Listed below are the ionisation energy, minimum direct gap and electron affinity of 12 films that contain chlorine. All values were calculated with HSE06@PBE using GPAW 26.7.0. The calculations were based on structures previously relaxed with PBEsol.

```
crystal	crystal structure	film	ionisation energy (eV)	minimum direct gap (eV)	electron affinity (eV)
CsCl(001)	rock salt	6.9 Å	6.8	5.90	0.9
NaClO3(001)	P2_1/m	18.7 Å	7.8	6.81	1.1
K4NaCl5(010)	Immm	9.2 Å	7.3	6.19	1.1
BaCl2(001)	Pnma	9.4 Å	7.8	6.57	1.3
K2MgCl4(100)	I4/mmm	4.9 Å	7.5	6.37	1.5
BaSrCl4(101)	P4/mmm	16.3 Å	8.1	6.52	1.6
Sr2CN2Cl2(010)	C2/m	4.2 Å	6.0	4.37	1.7
KTlCl2(10-10)	P-3m1	11.2 Å	6.8	4.59	2.2
ZnCl2(010)	Pna2_1	11.7 Å	8.7	5.17	3.5
CdBiS2Cl(001)	Pnma	12.5 Å	5.7	1.90	3.8
AgBi2S3Cl(010)	P2_1/m	7.9 Å	5.9	1.89	4.0
AgCl(110)	rock salt	15.4 Å	6.6	2.44	4.2
```

A tendency is seen for the electron affinity to be smaller in crystals whose minimum direct gap is larger. BaCl2(001) does not follow this tendency. Compared with CsCl(001), it has the larger minimum direct gap (6.57 eV against 5.90 eV), but the larger electron affinity (1.3 eV against 0.9 eV).

The tendency is likewise not followed by BaSrCl4(101) when compared with K4NaCl5(010). With 6.52 eV against 6.19 eV, the minimum direct gap of BaSrCl4(101) is larger, while its electron affinity of 1.6 eV is larger than the electron affinity of 1.1 eV found for K4NaCl5(010). The electron affinity ranges from 0.9 eV for CsCl(001) to 4.2 eV for AgCl(110).